Table of formation energies for crystals of space group I4/mmm that contain platinum

In this experiment 16 crystals of space group I4/mmm that contain platinum were calculated with PBE in GPAW 26.7.0, and their formation energies are set out below. The column of mean atomic mass derives from the formula alone, not from the calculations.

```
crystal      mean atomic mass (u)  formation energy (eV/atom)
Ni2PdPt                       105                       -0.03
Al2Pt                          83                       -0.70
PtGe2                         113                        0.01
Pd2Pt                         136                       -0.01
YPt2Sb2                       145                       -0.56
Pt2Si                         139                       -0.69
TaAl2Pt                       107                       -0.30
GaPt12GeSn2                   170                       -0.36
Ga2PdPt5                      153                       -0.44
Cd2Pt10AsP                    163                       -0.29
YPt2Si2                       107                       -1.01
MnFe3Pt4                      125                       -0.22
Co2NiPt                        93                       -0.06
CuPt2O3                        84                        0.20
Ga2Pd5Pt                      108                       -0.45
Fe2PdPt                       103                       -0.15
```

No clear relation between the mean atomic mass and the formation energy appears in this table. No crystal in the table exceeds CuPt2O3 in formation energy (0.20 eV/atom), and none falls below YPt2Si2 (-1.01 eV/atom). Similar values of mean atomic mass need not imply similar values of formation energy: Ni2PdPt and YPt2Si2 have 105 u and 107 u, but -0.03 eV/atom and -1.01 eV/atom.